### Density of states near the Fermi level and Fermi velocity of crystals of space group P-6m2

Each row gives one of 7 crystals of space group P-6m2. The columns hold the density of states near the Fermi level and Fermi velocity, as calculated with PBE in GPAW with local orbitals.

```
crystal,DOS within 0.2 eV of the Fermi level (states/eV per atom),mean Fermi velocity (×10⁵ m/s)
HfWN2,0.292,2.697
Co3Ir,1.183,2.855
Co3Pd,1.030,2.872
Co3Rh,1.033,3.210
HfNbN2,0.348,4.546
Pd2TeSe,0.553,4.998
TaPbSe2,0.422,5.217
```

- The density of states near the Fermi level and the Fermi velocity show no clear relation in this table.
- Of all entries, Co3Ir shows the highest density of states near the Fermi level (1.183 states/eV per atom). The lowest density of states near the Fermi level belongs to HfWN2 (0.292 states/eV per atom).
- The 3 crystals that contain cobalt have a mean density of states near the Fermi level of 1.082 states/eV per atom. The others have a mean of 0.404 states/eV per atom.